# Computed band gaps for crystals of space group I-42d

Calculations with PBEsol in VASP were carried out for 7 crystals of space group I-42d. The resulting band gaps are summarized in the table. The crystal structures had previously been relaxed with PBE. The mean atomic mass is not a result of the calculations but follows directly from the chemical formula.

| crystal | band gap (eV) | mean atomic mass (u) |
|---|---|---|
| LiInTe2 | 1.33 | 94 |
| SnSe2 | 1.23 | 92 |
| InCuSe2 | 0.00 | 84 |
| ZrSe2 | 1.68 | 83 |
| SnS2 | 1.85 | 61 |
| CuBS2 | 1.67 | 35 |
| LiBS2 | 2.38 | 20 |

The largest band gap in the table is found for LiBS2 (2.38 eV), and the smallest band gap for InCuSe2 (0.00 eV). In most cases, the mean atomic mass is lower where the band gap is larger.

One deviation is seen for LiInTe2 compared with InCuSe2: the band gap is larger for LiInTe2 (1.33 eV) than for InCuSe2 (0.00 eV), whereas the mean atomic mass of LiInTe2 (94 u) is higher than that of InCuSe2 (84 u). A similar band gap does not imply a similar mean atomic mass, as shown by ZrSe2 (1.68 eV, 83 u) and CuBS2 (1.67 eV, 35 u). When the table is divided into the 3 crystals that contain sulfur and the others, mean band gaps of 1.97 eV and 1.06 eV are found, respectively.